### Computed ionisation energy and band gap for films with (111) faces

We calculated the ionisation energy and band gap of 10 films with (111) faces with HSE06@PBE in GPAW and list the results below. Structural relaxation preceded these calculations and used PBE.

```
crystal	crystal structure	film	ionisation energy (eV)	band gap (eV)
Mg2Ge(111)	antifluorite	3.7 Å	3.8	1.10
C(111)	diamond	6.2 Å, H-capped	4.4	3.67
SrH2(111)	fluorite	13.5 Å	4.7	2.34
RbNaS(111)	–	9 Å, Na at the surface	4.9	2.52
Si(111)	diamond	15.8 Å, H-capped	5.1	1.50
Cs2SnI6(111)	Fm-3m	20.9 Å	6.3	1.11
Ca2HF3(111)	–	13 Å, H at the surface	6.8	5.67
PbF2(111)	fluorite	13.8 Å	7.9	5.66
Cs2SnCl6(111)	Fm-3m	12.4 Å	7.9	4.09
CdF2(111)	fluorite	15.8 Å	10.0	5.04
```

Crystals with a larger band gap tend to have a higher ionisation energy as well. Compared with Cs2SnI6(111), C(111) has a larger band gap (3.67 eV against 1.11 eV) but a lower ionisation energy (4.4 eV against 6.3 eV), contrary to the trend.